I have now computed density and volume per atom for 13 crystals of two elements with revPBE+D3(BJ), running GPAW 26.7.0, and the results are collected in the following table. Mean atomic masses follow from the formulas alone. They are not output of the calculations.

```
crystal    structure  mean atomic mass (u)  density (g/cm³)  volume per atom (Å³)
ScF3       ReO3 type                    25             2.55                  16.6
BN       zinc blende                    12             3.54                   5.8
ZnS      zinc blende                    49             4.21                  19.2
TlCl       CsCl type                   120             6.54                  30.5
SnTe       rock salt                   123             6.69                  30.6
SbAs             R3m                    98             6.78                  24.1
TiNi       CsCl type                    53             6.87                  12.9
NbB2          P6/mmm                    38             7.15                   8.9
MoP          WC type                    63             7.63                  13.8
TaS2        P6_3/mmc                    82             7.71                  17.6
HgSe     zinc blende                   140             7.95                  29.2
NbC        rock salt                    52             8.05                  10.8
InPd       CsCl type                   111            10.81                  17.0
```

SnTe comes out with the largest volume per atom in the table, 30.6 Å³, while the smallest volume per atom, 5.8 Å³, belongs to BN. I see a general tendency for a higher mean atomic mass to go with a larger volume per atom. I note an exception in MoP compared with ZnS: its mean atomic mass is higher (63 u versus 49 u), while its volume per atom is smaller (13.8 Å³ versus 19.2 Å³).